The defect formation energy and maximum atomic spin moment of potassium vacancies

This table covers 8 potassium vacancies. The defect formation energy and maximum atomic spin moment shown for each were computed with PBEsol, and the runs were done in GPAW 26.7.0.

```
crystal    crystal structure                                                                 defect  defect formation energy (eV)  max. spin moment of an atom (μB)
KMgF3       cubic perovskite                                            K vacancy, cell of 34 atoms                         6.586                               0.0
CsK3IBr3               Pm-3m                                            K vacancy, cell of 31 atoms                         4.480                               0.1
K3Ca2SbO6               Fddd                              K vacancy (site 2 of 2), cell of 23 atoms                         3.151                               0.1
K3ZnH5                I4/mcm                             K vacancy (10-fold site), cell of 35 atoms                         3.361                               0.0
KMnAs                 P4/nmm                                            K vacancy, cell of 23 atoms                         1.042                               3.4
KNaTiO3                 C2/c                                            K vacancy, cell of 35 atoms                         4.048                               0.1
KFe2As2               I4/mmm                                            K vacancy, cell of 24 atoms                         1.556                               1.2
K2PdCl4               P4/mmm  K vacancy, +0.75% biaxial strain in the (001) plane, cell of 27 atoms                         4.479                               0.1
```

Crystals with a higher defect formation energy mostly have a smaller maximum atomic spin moment, though the trend is not strict. One exception is the K vacancy in CsK3IBr3, with a defect formation energy of 4.480 eV and a maximum atomic spin moment of 0.1 μB, compared with the K vacancy in K3ZnH5, with a defect formation energy of 3.361 eV and a maximum atomic spin moment of 0.0 μB. Its defect formation energy is higher, but its maximum atomic spin moment is larger. In this table, the K vacancy in KMgF3 has the highest defect formation energy, at 6.586 eV, and the K vacancy in KMnAs the lowest, at 1.042 eV. For the defect energies, the defects are neutral and atoms are exchanged with the pure elements.